# Films that contain arsenic: electron affinity, minimum direct gap and ionisation energy

For 14 films that contain arsenic I give here the electron affinity, minimum direct gap and ionisation energy. The values come from my own calculations with PBE+D3(BJ), run in GPAW 26.7.0. The structures used here had been relaxed beforehand with PBE, not with the method of the calculations themselves.

| crystal | crystal structure | film | electron affinity (eV) | minimum direct gap (eV) | ionisation energy (eV) |
|---|---|---|---|---|---|
| Al5B5As2N8(11-20) | – | 7 Å, As at the surface | 3.8 | 1.62 | 5.225 |
| AlGaAsN(11-20) | P3m1 | 7.2 Å | 4.5 | 0.51 | 5.032 |
| GaInAsN(11-20) | R3m | 7.4 Å | 4.3 | 0.47 | 4.482 |
| BAs(110) | zinc blende | 10.2 Å | 4.5 | 1.59 | 5.016 |
| AlB2AsP2(11-20) | P3m1 | 8.7 Å | 4.6 | 0.83 | 5.126 |
| Mg2Sn2BiAs3(11-20) | – | 9 Å, Bi at the surface | 4.4 | 0.35 | 4.700 |
| Cd2AsCl(11-20) | P3m1 | 6.8 Å | 4.2 | 1.04 | 5.229 |
| AlIn2As2P(010) | Cm | 8.4 Å | 3.9 | 1.26 | 5.201 |
| AlGa2SbAs2(11-20) | P3m1 | 6.3 Å | 4.6 | 0.39 | 4.878 |
| BAsO4(100) | I-4 | 6.9 Å | 3.7 | 3.34 | 7.037 |
| Ga6As5P(010) | Cm | 18.2 Å | 4.1 | 0.85 | 4.938 |
| In3SbAsP(11-20) | P3m1 | 8.9 Å | 4.0 | 0.82 | 4.860 |
| Ga2AsP(11-20) | R3m | 8.0 Å | 4.0 | 1.53 | 5.183 |
| Al3AsN2(100) | Imm2 | 8.2 Å | 3.7 | 1.55 | 5.126 |

- Of the crystals listed, BAsO4(100) has the highest ionisation energy, 7.037 eV, and GaInAsN(11-20) the lowest, 4.482 eV.
- Where one crystal has a higher ionisation energy than another, its minimum direct gap is usually larger too.
- The minimum direct gap of Cd2AsCl(11-20) is smaller than that of BAs(110) (1.04 eV against 1.59 eV), even though Cd2AsCl(11-20) has the higher ionisation energy (5.229 eV against 5.016 eV).
- I also find the tendency broken by AlGaAsN(11-20) and Ga6As5P(010). The ionisation energy of AlGaAsN(11-20) is higher, 5.032 eV compared with 4.938 eV for Ga6As5P(010), but its minimum direct gap is smaller, at 0.51 eV against 0.85 eV.
- The 4 crystals that contain boron have a mean ionisation energy of 5.601 eV. The others average 4.963 eV.